SIESTA calculations with AM05 gave the density, volume per atom, product of resistivity and mean free path and basal-plane Drude plasma energy of the 9 crystals of two elements tabulated below.

| crystal | density (g/cm³) | volume per atom (Å³) | resistivity × mean free path (×10⁻¹⁶ Ω m²) | basal-plane Drude plasma energy (eV) |
|---|---|---|---|---|
| AlAg (R-3m) | 6.89 | 16.24 | 8.7 | 8.5 |
| TiAl (P4/mmm) | 3.92 | 15.85 | 8.6 | 5.1 |
| WN (WC type) | 16.27 | 10.10 | 5.2 | 8.3 |
| Ta2C (CdI2 type) | 15.29 | 13.53 | 22.7 | 3.5 |
| MgAg (R-3m) | 5.98 | 18.36 | 9.2 | 8.1 |
| AgPd (P4/mmm) | 11.45 | 15.54 | 9.3 | 7.1 |
| AlIn (P4/mmm) | 5.60 | 21.01 | 5.6 | 11.6 |
| CuPt (R-3m) | 16.15 | 13.29 | 8.0 | 8.1 |
| NbN (WC type) | 8.31 | 10.68 | 55.9 | 1.8 |

The highest basal-plane Drude plasma energy belongs to AlIn (11.6 eV), the lowest basal-plane Drude plasma energy to NbN (1.8 eV). A higher basal-plane Drude plasma energy tends to go with a smaller product of resistivity and mean free path. Against this, AlAg has a higher basal-plane Drude plasma energy than CuPt (8.5 eV against 8.1 eV) but a larger product of resistivity and mean free path (8.7 ×10⁻¹⁶ Ω m² against 8.0 ×10⁻¹⁶ Ω m²).